Listed below are Poisson's ratio, estimated Vickers hardness and minimum optical phonon frequency of 15 crystals that contain nitrogen. All values were calculated with PET-OMAD-S using UPET 0.3.1.

| crystal | structure | Poisson's ratio | estimated Vickers hardness (GPa) | min. optical phonon at Γ (cm⁻¹) |
|---|---|---|---|---|
| In3As2N | I-4m2 | 0.3232 | 4.3 | 42.3 |
| In4PN3 | P-43m | 0.3391 | 5.8 | 88.2 |
| Al5GaPN5 | P3m1 | 0.2776 | 12.8 | 78.1 |
| Ga3AsN2 | I-4m2 | 0.3157 | 7.8 | 97.5 |
| GaIn3N4 | P-4m2 | 0.3195 | 8.7 | 87.6 |
| Si5SnN8 | I-4 | 0.2968 | 16.4 | 133.6 |
| Al3In3PN5 | P3m1 | 0.4121 | 3.8 | 32.5 |
| Al3InAs2N2 | P-4m2 | 0.3390 | 5.9 | 49.1 |
| Ga5AsP2N2 | R3m | 0.2843 | 7.3 | 47.9 |
| SiGe4SnN8 | R3m | 0.2246 | 23.6 | 151.9 |
| Ge3Sn3N8 | R3 | 0.3214 | 7.8 | 89.9 |
| Al2Ga3InN6 | Cm | 0.2741 | 14.1 | 94.7 |
| Al2Ga3InN6 | P-4m2 | 0.2843 | 13.4 | 87.9 |
| In6AsPN4 | P3m1 | 0.3458 | 4.8 | 32.5 |
| Ga4SbPN2 | I-42m | 0.2811 | 7.6 | 94.8 |

A higher estimated Vickers hardness tends to go with a lower Poisson's ratio, with some exceptions. The tendency fails for GaIn3N4 and Ga5AsP2N2: estimated Vickers hardness 8.7 GPa against 7.3 GPa, Poisson's ratio 0.3195 against 0.2843. The crystal with the higher estimated Vickers hardness, GaIn3N4, has the higher Poisson's ratio. The Poisson's ratio is highest for Al3In3PN5 and lowest for SiGe4SnN8. Mean Poisson's ratio: 0.3296 for the 8 crystals that contain indium, 0.2859 for the others.